### Crystals that contain rubidium: volume per atom and density

Calculated values of the volume per atom and density follow for 14 crystals that contain rubidium. The method is PBE, and the program is VASP 6.6.1. The mean atomic mass comes from the formula alone, not from the calculations.

\begin{tabular}{lrrrr}
\hline
crystal & structure & volume per atom (Å³) & density (g/cm³) & mean atomic mass (u) \\
\hline
Rb3Mg & I4/mmm & 64.44 & 1.81 & 70.2 \\
RbTe4 & P-6c2 & 37.87 & 5.23 & 119.2 \\
RbBr & P1 & 43.45 & 3.16 & 82.7 \\
RbNaP3 & R-3m & 26.72 & 2.50 & 40.3 \\
RbHgH3 & cubic perovskite & 14.85 & 6.46 & 57.8 \\
RbCrCl3 & cubic perovskite & 40.89 & 1.98 & 48.8 \\
RbAl3 & Fm-3m & 23.94 & 2.89 & 41.6 \\
Rb2Ag & antifluorite & 56.58 & 2.73 & 92.9 \\
Rb3CuAu & P3m1 & 51.31 & 3.35 & 103.4 \\
RbYSi2 & P4/mmm & 28.42 & 3.37 & 57.6 \\
RbBr & R3m & 59.29 & 2.32 & 82.7 \\
RbZr2Si3 & P6/mmm & 37.03 & 2.63 & 58.7 \\
RbZrO2 & P-3m1 & 15.69 & 5.52 & 52.2 \\
Rb3SrCl & R-3m & 62.11 & 2.03 & 75.9 \\
\hline
\end{tabular}

Highest value of density: RbHgH3, 6.46 g/cm³. Lowest value: Rb3Mg, 1.81 g/cm³. A larger volume per atom generally goes with a lower density. Rb3CuAu and RbNaP3 run against this tendency. Rb3CuAu has the larger volume per atom, 51.31 Å³ against 26.72 Å³, but its density, 3.35 g/cm³, is higher than the 2.50 g/cm³ of RbNaP3. The higher density of Rb3CuAu comes from its heavier atoms (103.4 u on average, against 40.3 u for RbNaP3). Its volume per atom is larger, but density is mean atomic mass divided by volume per atom, and here the mass ratio is the greater. RbTe4 and RbAl3 deviate too: the larger volume per atom belongs to RbTe4 (37.87 Å³, against 23.94 Å³ for RbAl3), but so does the higher density (5.23 g/cm³, against 2.89 g/cm³). Although the volume per atom of RbTe4 exceeds that of RbAl3, the density of RbTe4 is higher. This follows from the mean atomic mass, which is 119.2 u for RbTe4 and 41.6 u for RbAl3. Since density is mean atomic mass over volume per atom, the heavier atoms account for the difference.

With PBE, calculated volumes tend to be slightly too large. The densities are correspondingly slightly too low.